## Calculated mean nearest-neighbour distance, density of states near the Fermi level, density and lattice parameter c of crystals of space group Pmm2

In this table, 7 crystals of space group Pmm2 appear with their mean nearest-neighbour distance, density of states near the Fermi level, density and lattice parameter c. None of the numbers were measured. All were calculated with TPSS in VASP 6.6.1.

```
crystal  mean nearest-neighbour distance (Å)  DOS within 0.2 eV of the Fermi level (states/eV per atom)  density (g/cm³)  c (Å)
GaBSbAs                                 2.30                                                      0.049              5.5   5.63
In4AsN3                                 2.25                                                      0.110              6.4   5.29
GeSiC2                                  1.79                                                      0.256              4.4   5.30
TaSiC2                                  1.83                                                      0.326              8.4   6.23
PtIrW2                                  2.74                                                      0.477             20.9   4.88
VWC2                                    2.15                                                      0.730             10.9   4.96
VWGe2                                   2.59                                                      0.738             10.6   5.10
```

Crystals with a higher density of states near the Fermi level mostly have a higher density as well, though the rule does not hold for every pair. Against this tendency, VWGe2 has a higher density of states near the Fermi level than PtIrW2 (0.738 states/eV per atom against 0.477 states/eV per atom) but a lower density (10.6 g/cm³ against 20.9 g/cm³). The highest density of states near the Fermi level in the table belongs to VWGe2, at 0.738 states/eV per atom, and the lowest to GaBSbAs, at 0.049 states/eV per atom. Of the entries, 3 contain tungsten. Their mean density of states near the Fermi level is 0.648 states/eV per atom, while the remaining crystals average 0.185 states/eV per atom.